**Calculated volume per atom, density and formation energy of crystals of four elements**

For 10 crystals of four elements, the volume per atom, density and formation energy were calculated with PBE, using Quantum ESPRESSO, and the results are collected in the following table. It should be kept in mind that the mean atomic mass depends only on the formula and is not a computed result.

| crystal | structure | mean atomic mass (u) | volume per atom (Å³) | density (g/cm³) | formation energy (eV/atom) |
|---|---|---|---|---|---|
| Cs2VBiO4 | C2 | 73.72 | 25.5 | 4.810 | -1.564 |
| RbTlBi2O4 | C2 | 96.48 | 23.1 | 6.942 | -1.133 |
| Pb2ClOF | Cmme | 96.97 | 22.0 | 7.308 | -1.591 |
| Cs2TaNbO6 | Pmm2 | 63.57 | 18.5 | 5.692 | -2.526 |
| KZr2BiO6 | P4/mmm | 52.65 | 14.4 | 6.079 | -2.478 |
| HfCo2WSi2 | Pmc2_1 | 89.39 | 13.4 | 11.056 | -0.629 |
| Sr2ZrTiO6 | Pmna | 41.03 | 13.2 | 5.154 | -3.175 |
| ZrHfCo6B | P4mm | 70.46 | 12.1 | 9.688 | -0.315 |
| Ca2TaAlO6 | P4/mmm | 38.41 | 11.8 | 5.415 | -2.982 |
| ZrHfGe2O8 | I-4 | 45.25 | 10.7 | 7.030 | -2.555 |

As a rule, though not without exceptions, the volume per atom is larger for those crystals whose mean atomic mass is higher. If Pb2ClOF is compared with Cs2VBiO4, the tendency is seen to be reversed. The mean atomic mass of Pb2ClOF (96.97 u) is higher than that of Cs2VBiO4 (73.72 u), whereas its volume per atom (22.0 Å³) is smaller than that of Cs2VBiO4 (25.5 Å³).